Calculated effective hole mass and density of crystals of space group Cm

Below are effective hole mass and density of 11 crystals of space group Cm, calculated with PBE using VASP.

```
crystal      hole mass (mₑ)  density (g/cm³)
Ca2Mg4Bi3As             0.1              5.1
AlGaIn4N6               0.2              6.2
Al6Ga2As7P              0.2              3.8
GePb4Te2Se3             0.2              7.4
Zn5Cd5Se8S2             0.2              5.1
Zn3HgSe2S2              0.3              5.5
AlGa4SbP4               0.3              4.1
MgZn3Se4                0.3              4.5
Al3GaIn4N8              0.4              5.6
YAl2In3N6               1.3              5.5
YGaIn2N4                1.5              5.9
```

The effective hole mass and the density of these crystals vary independently, as far as the table shows. GePb4Te2Se3 and Al6Ga2As7P mark the two ends of the range in density, with 7.4 g/cm³ and 3.8 g/cm³. These results say nothing about whether every crystal here can be made. Some are known only on paper.